The table below gives the shear modulus and longitudinal speed of sound of 7 crystals of 5 elements, calculated with PET-OMat-S in UPET.

| crystal | structure | shear modulus (GPa) | longitudinal speed of sound (km/s) |
|---|---|---|---|
| MgZn3Si2Ge2N8 | P1 | 101.72 | 7.9 |
| Fe6CoNi2Pd2Pt | Cm | 73.12 | 5.0 |
| CoNi6PdSi4Ge4 | Cm | 58.86 | 5.6 |
| Ru2PbAs2H2O10 | C2/m | 35.90 | 4.8 |
| Al2In3BSb3P3 | P31m | 32.28 | 4.7 |
| Al2GaIn5Sb2P6 | Fmm2 | 29.83 | 4.7 |
| NaLiTaNbS6 | R3 | 15.17 | 3.9 |

The longitudinal speed of sound ranges from 3.9 km/s for NaLiTaNbS6 to 7.9 km/s for MgZn3Si2Ge2N8. The longitudinal speed of sound and the shear modulus tend to rise together: crystals with a higher longitudinal speed of sound mostly show a higher shear modulus. For CoNi6PdSi4Ge4 and Fe6CoNi2Pd2Pt the tendency is reversed. The longitudinal speed of sound is 5.6 km/s for CoNi6PdSi4Ge4 and 5.0 km/s for Fe6CoNi2Pd2Pt, while the shear modulus is 58.86 GPa and 73.12 GPa, so that the shear modulus of CoNi6PdSi4Ge4 is lower despite its higher longitudinal speed of sound.

Whether each of these crystals can be made is not something these calculations reveal, and a number of them exist only on paper.